# Density and volume per atom across crystals of space group I-4m2

In this section we look at 15 crystals of space group I-4m2, whose density and volume per atom were calculated with RPBE in SIESTA 5.4.2 and are given in the table below. The mean atomic mass listed in the table follows from the formula of each crystal and does not depend on the calculations.

| crystal | mean atomic mass (u) | density (g/cm³) | volume per atom (Å³) |
|---|---|---|---|
| In3Sb2P | 103.16 | 4.975 | 34.43 |
| Sc2GeTe4 | 96.13 | 5.173 | 30.86 |
| Ga3Sb2P | 80.61 | 4.765 | 28.09 |
| GeBiSbS4 | 75.94 | 4.910 | 25.69 |
| GeSn3C2 | 75.46 | 5.860 | 21.39 |
| CoPtB2 | 68.91 | 11.948 | 9.58 |
| CdNiPCl | 59.38 | 4.861 | 20.28 |
| Al3Sb2P | 59.24 | 3.584 | 27.45 |
| YGeSbS4 | 58.79 | 3.960 | 24.65 |
| ScGeSbS4 | 52.51 | 3.730 | 23.38 |
| HfTiO4 | 48.39 | 6.055 | 13.27 |
| ZnNiPCl | 47.62 | 4.519 | 17.50 |
| CaNiPCl | 41.30 | 3.276 | 20.94 |
| MgNiPCl | 37.36 | 3.363 | 18.45 |
| Ca2CrWO8 | 37.00 | 4.001 | 15.36 |

In the table, In3Sb2P has the largest volume per atom and CoPtB2 the smallest, with values of 34.43 Å³ and 9.58 Å³ respectively. We can see a general tendency here: where the mean atomic mass is higher, the volume per atom is mostly larger as well. Looking closely, CoPtB2 and CaNiPCl do not fit the pattern. The mean atomic mass is 68.91 u for CoPtB2 and 41.30 u for CaNiPCl, while the volume per atom is 9.58 Å³ for CoPtB2 and 20.94 Å³ for CaNiPCl, so the volume per atom of CoPtB2 is smaller.